**Crystals of space group P3m1 that contain germanium: volume per atom and elastic constant C11**

These are my MACE-MPA-0 results from MACE for 11 crystals of space group P3m1 that contain germanium, listing the volume per atom and elastic constant C11 of each.

| crystal | volume per atom (Å³) | C11 (GPa) |
|---|---|---|
| NbGeC2 | 13.08 | 269.2 |
| NiRu2SiGe2 | 13.21 | 241.8 |
| CoPdGe | 14.06 | 156.6 |
| Ni3PtRu3Ge4 | 14.21 | 285.3 |
| Pt7SiGe | 15.79 | 199.6 |
| MgGeAsN | 18.21 | 157.2 |
| Ge7Sn2C3 | 19.27 | 77.8 |
| Ge7C | 20.67 | 111.4 |
| Al7Si7Ge2 | 22.94 | 59.8 |
| Ge2Sn | 27.02 | 93.0 |
| Ge3Sn5Pb4 | 34.71 | 45.6 |

Crystals with a larger volume per atom mostly have a lower elastic constant C11, though not in every case. I'd point to Ni3PtRu3Ge4 and NiRu2SiGe2 as one exception. The volume per atom is 14.21 Å³ for Ni3PtRu3Ge4 and 13.21 Å³ for NiRu2SiGe2, while the elastic constant C11 is 285.3 GPa for Ni3PtRu3Ge4 and 241.8 GPa for NiRu2SiGe2, so the elastic constant C11 of Ni3PtRu3Ge4 is higher despite its larger volume per atom. The volume per atom of CoPdGe (14.06 Å³) is very close to that of Ni3PtRu3Ge4 (14.21 Å³). Their elastic constant C11 is not: I get 156.6 GPa and 285.3 GPa.